**Computed net spin moments per atom of crystals that contain hydrogen**

The net spin moments per atom of 12 crystals that contain hydrogen were calculated with PBE in CP2K 2026.2 and are listed below. Mean atomic mass: taken from the formula, not from the calculations.

| crystal | mean atomic mass (u) | net moment per atom (μB) |
|---|---|---|
| MnH4Cl2O2 (C2/m) | 17.99 | 0.556 |
| NiH4Cl2O2 (C2/m) | 18.40 | 0.222 |
| NiH2SO5 (C2/c) | 19.20 | 0.222 |
| MnH4BrClO2 (Cm) | 22.92 | 0.556 |
| NiH4BrClO2 (Cm) | 23.34 | 0.222 |
| ZrVH4 (R-3m) | 24.37 | 0.209 |
| V2HF (P-4m2) | 30.47 | 0.590 |
| Cr2HF (P-4m2) | 31.00 | 1.520 |
| Mn2HF (P-4m2) | 32.47 | 1.908 |
| Ni2H (R-3m) | 39.46 | 0.157 |
| V2SnPbH2 (Pmm2) | 71.64 | 0.599 |
| TaMnH (Amm2) | 78.97 | 0.491 |

The largest net spin moment per atom belongs to Mn2HF, at 1.908 μB. The smallest belongs to Ni2H, at 0.157 μB. No clear link between mean atomic mass and net spin moment per atom is visible here.